## Values of band gaps calculated for crystals that contain oxygen

Calculations with mBJ, carried out in VASP, provided the band gaps of the 8 crystals that contain oxygen given in the table. All calculations were performed on structures previously relaxed with r2SCAN. Unlike the other columns, the mean atomic mass is not obtained from the calculations but from the formula of each crystal.

```
crystal	band gap (eV)	mean atomic mass (u)
Ba3ZrTi2O9 (P4mm)	2.7	50
Sr2NbInO6 (Fm-3m)	4.5	48
NaInW2O8 (I-4)	3.7	53
Cs6IClO2 (P-6m2)	3.6	99
Zr2Pb3O7 (I4/mmm)	3.1	76
LaYIn2O6 (P3m1)	3.0	55
MgCr4CoO8 (F-43m)	2.7	30
LaAlO3 (cubic perovskite)	4.2	43
```

The mean atomic mass does not follow the band gap in any clear way for these crystals.